**Crystals of space group R-3c compared by formation energy and minimum direct gap**

For 15 crystals of space group R-3c, the formation energy and minimum direct gap shown below come from calculations with r2SCAN, run in the unnamed code.

```
crystal  formation energy (eV/atom)  minimum direct gap (eV)
ScCoO3                       -2.455                     1.12
LiBiO3                       -1.309                     1.14
Ga2S3                        -0.656                     1.25
Cs6Cl4O                      -1.966                     2.52
AlInO3                       -2.482                     2.81
LiNbO3                       -2.766                     3.09
LuYO3                        -3.689                     3.68
AlGaO3                       -2.585                     3.84
InBO3                        -2.287                     4.04
LaLuO3                       -3.745                     4.35
LaAlO3                       -3.620                     4.44
La2O3                        -3.635                     4.49
LuGaO3                       -2.881                     4.66
YGaO3                        -2.946                     4.94
Y2O3                         -3.837                     5.18
```

By and large, the higher the formation energy, the smaller the minimum direct gap. LuGaO3 and LuYO3 go against this tendency. LuGaO3 has the higher formation energy (-2.881 eV/atom against -3.689 eV/atom), yet its minimum direct gap is larger than that of LuYO3: 4.66 eV compared with 3.68 eV. Also at odds with the tendency are YGaO3 and LaLuO3. Of the two, YGaO3 has the higher formation energy, at -2.946 eV/atom against -3.745 eV/atom for LaLuO3, and yet its minimum direct gap of 4.94 eV is larger than the 4.35 eV of LaLuO3. ScCoO3 and AlInO3 have nearly the same formation energy, -2.455 eV/atom and -2.482 eV/atom, but clearly different minimum direct gaps: 1.12 eV and 2.81 eV.